Table: minimum direct gap, formation energy and mean nearest-neighbour distance for crystals of three elements

We calculate minimum direct gap, formation energy and mean nearest-neighbour distance for 6 crystals of three elements with r2SCAN, using the unnamed code, and list them below.

\begin{tabular}{lrrrr}
\hline
crystal & structure & minimum direct gap (eV) & formation energy (eV/atom) & mean nearest-neighbour distance (Å) \\
\hline
CdSO4 & Pmn2\_1 & 4.305 & -1.540 & 1.61 \\
CaBe3O4 & P-62c & 4.445 & -2.962 & 1.68 \\
W2TeO9 & Cmmm & 1.788 & -1.805 & 1.90 \\
Zn2GeO3 & P3m1 & 0.388 & -1.243 & 1.97 \\
Hf4SeS7 & R3m & 0.826 & -1.786 & 2.56 \\
Pb4Se3S & P-6m2 & 1.461 & -0.559 & 2.96 \\
\hline
\end{tabular}

The mean nearest-neighbour distance ranges from 1.61 Å for CdSO4 to 2.96 Å for Pb4Se3S. Crystals with a larger mean nearest-neighbour distance tend to have a smaller minimum direct gap. Exceptions exist, among them Pb4Se3S and Zn2GeO3. The mean nearest-neighbour distance of Pb4Se3S is larger (2.96 Å versus 1.97 Å), while its minimum direct gap is larger (1.461 eV versus 0.388 eV).